### Films with (111) faces: minimum direct gap and electron affinity

Let's start with the table. It has 10 films with (111) faces, and the minimum direct gap and electron affinity for each come from calculations with WC in SIESTA 5.4.2.

| crystal | crystal structure | film | minimum direct gap (eV) | electron affinity (eV) |
|---|---|---|---|---|
| Ag2O(111) | Pn-3m | 10.9 Å | 0.402 | 4.7 |
| Si3F(111) | – | 10 Å, H-capped, F at the surface | 1.276 | 5.8 |
| Si3Cl(111) | – | 10 Å, H-capped, Cl at the surface | 1.412 | 4.7 |
| SrF2(111) | fluorite | 10.0 Å | 6.982 | 0.6 |
| RbNaS(111) | – | 9 Å, Na at the surface | 1.940 | 2.0 |
| Rb2S(111) | – | 9 Å, Rb at the surface | 2.428 | 0.3 |
| Si(111) | diamond | 15.7 Å, H-capped | 1.541 | 3.9 |
| RbKS(111) | – | 9 Å, K at the surface | 2.430 | 0.7 |
| Si3H(111) | – | 10 Å, H-capped, H at the surface | 1.678 | 3.8 |
| Si3Br(111) | – | 10 Å, H-capped, Br at the surface | 1.364 | 4.4 |

For minimum direct gap, the two ends are SrF2(111) at 6.982 eV and Ag2O(111) at 0.402 eV. There's a tendency here in the other direction. Where the electron affinity is larger, the minimum direct gap is usually smaller. Not every crystal fits, though. Si3F(111) has an electron affinity of 5.8 eV against 4.7 eV for Ag2O(111), but its minimum direct gap, at 1.276 eV, is larger than the 0.402 eV of Ag2O(111).